This page collects 16 crystals that contain oxygen together with their band gaps, which we calculated with PBEsol using FLEUR. The geometries were taken from an earlier relaxation with r2SCAN. The mean atomic mass is not a result of the calculations but follows directly from the chemical formula.

```
crystal           structure  band gap (eV)  mean atomic mass (u)
Sr2TiSnO6            P4/mmm           1.89                    44
MgGeO3                 Cmcm           2.90                    29
ZrHfTi2O8              P422           2.94                    41
ZrHf2TiO8              Immm           2.60                    52
SrPbO3     cubic perovskite           0.00                    69
MgZnO2               P4/mmm           1.59                    30
VAlO4                  Cmmm           0.21                    24
TiSi2GeO8              Immm           1.59                    25
Si3SnO8                Cmmm           3.49                    28
CrAgO2                 R-3m           0.37                    48
La3TaO7                Cmcm           3.49                    65
NiPdO2                 R-3m           0.00                    49
CdCoO2               P4/nmm           0.00                    51
AlCuO2                 R-3m           1.91                    31
IrO2                 rutile           0.00                    75
La2O3                  R-3c           3.64                    65
```

In this table the band gap and the mean atomic mass show no clear relation to each other.